Calculated formation energy, bulk modulus and Young's modulus of crystals of four elements

We consider 19 crystals of four elements. Their formation energy, bulk modulus and Young's modulus, given in the table, are results of PET-OMat-S calculations carried out in UPET 0.3.1.

| crystal | structure | formation energy (eV/atom) | bulk modulus (GPa) | Young's modulus (GPa) |
|---|---|---|---|---|
| CaY2SnS6 | P-6m2 | -1.367 | 56 | 20.6 |
| KLaSn2Se6 | P4/mmm | -0.772 | 43 | 21.6 |
| Zn2CdHgTe4 | P-42m | -0.382 | 38 | 44.4 |
| Cd4Hg2SeS5 | P3m1 | -0.465 | 50 | 45.3 |
| Mg3Zn5SeS7 | P3m1 | -1.019 | 61 | 67.4 |
| Sc2Nb2AgAu | P-1 | -0.134 | 102 | 89.3 |
| Y2Zr3Hf2Ti | Fmm2 | 0.115 | 73 | 106.7 |
| RuMoTe2Se2 | P2/m | -0.206 | 94 | 137.2 |
| ScGaIn3N5 | R3m | -0.367 | 128 | 145.1 |
| TiCoPtMo | F-43m | -0.253 | 195 | 152.1 |
| LaYCo6Sn4 | P6/mmm | -0.145 | 116 | 171.9 |
| NiIrSiGe | Pmc2_1 | -0.449 | 169 | 189.0 |
| TiNbAl12W2 | I4/mmm | -0.280 | 129 | 197.6 |
| V2NiPtSi4 | Pm | -0.394 | 157 | 199.4 |
| Zr2VW3Si3 | Amm2 | -0.428 | 195 | 250.6 |
| B5SbAs3P | R3m | 0.060 | 124 | 254.3 |
| Hf6AlSiC4 | P-6m2 | -0.879 | 168 | 283.1 |
| TiTaCo9W | P3m1 | -0.199 | 218 | 307.2 |
| TiW2CN2 | Amm2 | -0.519 | 319 | 481.3 |

Of the crystals in the table, Y2Zr3Hf2Ti has the highest formation energy, at 0.115 eV/atom, and CaY2SnS6 the lowest, at -1.367 eV/atom. No consistent connection between the Young's modulus and the formation energy can be discerned in these data. Calculations of this kind leave open whether every one of these crystals can be made, and some of them exist only on paper.